Here 13 crystals of space group P3m1 are compared by their elastic constant C13, elastic constant C11 and Debye temperature, each value calculated with MACE-MPA-0 as implemented in MACE.

| crystal | C13 (GPa) | C11 (GPa) | elastic Debye temperature (K) |
|---|---|---|---|
| CaZnO2 | 75 | 125.70 | 339 |
| Al3GaPN3 | 92 | 229.71 | 627 |
| Ge2Sn2Pb3C3 | 43 | 97.72 | 157 |
| HfTi2CN2 | 166 | 504.91 | 693 |
| CoNiRu | 117 | 435.10 | 510 |
| AlGaTlP3 | 49 | 122.43 | 292 |
| Al3CoNiIr | 115 | 321.84 | 430 |
| MnMoAsP | 129 | 229.20 | 499 |
| LaGdSO2 | 68 | 166.75 | 361 |
| In6SbAs5 | 30 | 80.05 | 201 |
| CoNiRuSi6 | 142 | 210.25 | 358 |
| CuAg2Bi | 57 | 67.32 | 107 |
| Al5BAs6 | 46 | 122.48 | 349 |

At the top of the range stands HfTi2CN2, with a Debye temperature of 693 K. At the bottom stands CuAg2Bi, with 107 K. If the rows are compared pairwise, the one with the higher Debye temperature usually also has the higher elastic constant C11. Against the tendency, Al3GaPN3 combines a higher Debye temperature than CoNiRu (627 K against 510 K) with an elastic constant C11 that is lower (229.71 GPa against 435.10 GPa).